# Table of films with (110) faces with their computed minimum direct gap and electron affinity

What you see in the table are the minimum direct gap and electron affinity of 11 films with (110) faces, calculated with PBE using VASP. We took the structures as relaxed with LDA and did not relax them again.

```
crystal,crystal structure,film,minimum direct gap (eV),electron affinity (eV)
MgO(110),–,"8 Å, Mg at the surface",3.1,2.519
Mg3Cd2O5(110),–,"8 Å, Cd at the surface",1.0,4.272
K2Se3(110),Cmc2_1,12.0 Å,1.0,3.223
Ta2O5(110),Cmmm,11.0 Å,2.9,3.966
Ge(110),I4/mmm,"12.2 Å, H-capped",0.6,3.809
NbBO4(110),I4_1/amd,4.4 Å,2.6,5.210
AgGaS2(110),I-42d,5.9 Å,1.7,4.235
SnPb2TeSe2(110),I4/mmm,9.2 Å,0.3,3.676
AlN(110),zinc blende,18.5 Å,2.9,2.718
InCuTe2(110),I-42d,8.7 Å,0.9,3.767
Na2S(110),antifluorite,20.3 Å,2.5,2.200
```

In this table there is no clear connection between the minimum direct gap and the electron affinity. Of all the crystals here, NbBO4(110) has the largest electron affinity, at 5.210 eV, and Na2S(110) has the smallest, at 2.200 eV.